# Computed Debye temperature, formation energy and shear modulus in crystals of three elements

For 14 crystals of three elements, we collect here the Debye temperature, formation energy and shear modulus as obtained from PET-OMat-S calculations carried out in UPET 0.3.1. Unlike the other columns, the mean atomic mass is fixed by the formula and needs no calculation.

| crystal | mean atomic mass (u) | elastic Debye temperature (K) | formation energy (eV/atom) | shear modulus (GPa) |
|---|---|---|---|---|
| MnZn2Au (P4/mmm) | 95.7 | 255.2 | -0.090 | 37.68 |
| VRuSi (P-62m) | 60.0 | 466.1 | -0.490 | 81.41 |
| LiPSe2 (C2/m) | 49.0 | 218.1 | -0.502 | 12.81 |
| AlIn3N4 (Pm) | 53.4 | 446.4 | -0.286 | 65.67 |
| YGaAu (P6_3/mmc) | 118.5 | 252.7 | -0.810 | 41.24 |
| Co2Ni9Pt (P4/mmm) | 70.1 | 442.1 | -0.015 | 91.79 |
| LaGdB12 (Fm-3m) | 30.4 | 661.9 | -0.501 | 93.51 |
| Ga2InSb3 (Imm2) | 103.3 | 218.4 | -0.123 | 23.51 |
| Ti6BC3 (Amm2) | 33.4 | 765.5 | -0.541 | 135.35 |
| Mn2FeNi5 (Pmmm) | 57.4 | 430.5 | -0.078 | 71.44 |
| Si5GePb2 (Cmm2) | 78.4 | 273.8 | 0.288 | 30.22 |
| LiMnAs (P4/nmm) | 45.6 | 356.2 | -0.344 | 35.61 |
| ErScC4 (Pmmm) | 43.4 | 548.8 | 0.079 | 91.88 |
| ScIn3C3 (P6_3/mmc) | 60.8 | 410.6 | 0.536 | 62.03 |

On the whole, the Debye temperature is higher where the shear modulus is higher, although the trend is not strict. Not every pair follows this pattern. Although YGaAu has a higher shear modulus than Si5GePb2, 41.24 GPa versus 30.22 GPa, its Debye temperature of 252.7 K is lower than that of Si5GePb2, which is 273.8 K. The crystals Co2Ni9Pt and LaGdB12 have nearly the same shear modulus, 91.79 GPa and 93.51 GPa, yet their Debye temperatures differ clearly, at 442.1 K and 661.9 K. The highest shear modulus in the table belongs to Ti6BC3 (135.35 GPa), and the lowest to LiPSe2 (12.81 GPa).